Net spin moment per atom and mean nearest-neighbour distance for crystals of space group C2/m

Calculated values of net spin moment per atom and mean nearest-neighbour distance for 10 crystals of space group C2/m follow. Method: PBEsol. Program: VASP.

| crystal | net moment per atom (μB) | mean nearest-neighbour distance (Å) |
|---|---|---|
| Fe2PdPt | 1.566 | 2.644 |
| Ni2Pt3Ru | 0.304 | 2.619 |
| Mn2NiIr | 0.000 | 2.515 |
| Fe3Ni2Pt | 1.585 | 2.490 |
| NaScMn4As4 | 0.714 | 2.465 |
| SrScFe4Ge4 | 0.439 | 2.448 |
| Fe3Ni2 | 1.752 | 2.399 |
| Zr2HfCrN4 | 0.123 | 2.173 |
| Hf4Cr3N7 | 0.504 | 2.120 |
| Ta2MnSnO8 | 0.417 | 1.879 |

Fe2PdPt has the largest mean nearest-neighbour distance in the table (2.644 Å), and Ta2MnSnO8 has the smallest mean nearest-neighbour distance (1.879 Å). Across these crystals, the net spin moment per atom does not follow the mean nearest-neighbour distance in any clear way. Although Mn2NiIr and Fe3Ni2Pt are close in mean nearest-neighbour distance (2.515 Å and 2.490 Å), the net spin moment per atom of Mn2NiIr is 0.000 μB and that of Fe3Ni2Pt is 1.585 μB.